**Computed density and bulk modulus for a set of crystals of space group R3m**

This section reports the density and bulk modulus of 8 crystals of space group R3m. The values were calculated with MACE, using MACE-MPA-0. The column of mean atomic mass is given for reference and follows from the formula alone.

| crystal | density (g/cm³) | mean atomic mass (u) | bulk modulus (GPa) |
|---|---|---|---|
| Ta2Nb2C3 | 11.1 | 83.4 | 296 |
| ZrTi2NbN4 | 6.6 | 42.0 | 268 |
| Co2NiRuSi8 | 5.1 | 41.9 | 172 |
| MgAlIn3CdO8 | 5.8 | 45.4 | 132 |
| CaMgPt3O8 | 7.7 | 59.8 | 119 |
| Zn3CdO4 | 5.7 | 46.6 | 113 |
| GaBAsP | 4.5 | 46.6 | 89 |
| Al6GaAs6P | 3.7 | 50.9 | 84 |

The lowest bulk modulus was calculated for Al6GaAs6P, 84 GPa, whereas Ta2Nb2C3 reaches the highest bulk modulus in the set, 296 GPa. In general, the density is higher where the bulk modulus is higher. This does not hold for Co2NiRuSi8 compared with CaMgPt3O8. With a higher bulk modulus, 172 GPa versus 119 GPa, Co2NiRuSi8 nonetheless has a lower density, 5.1 g/cm³ versus 7.7 g/cm³.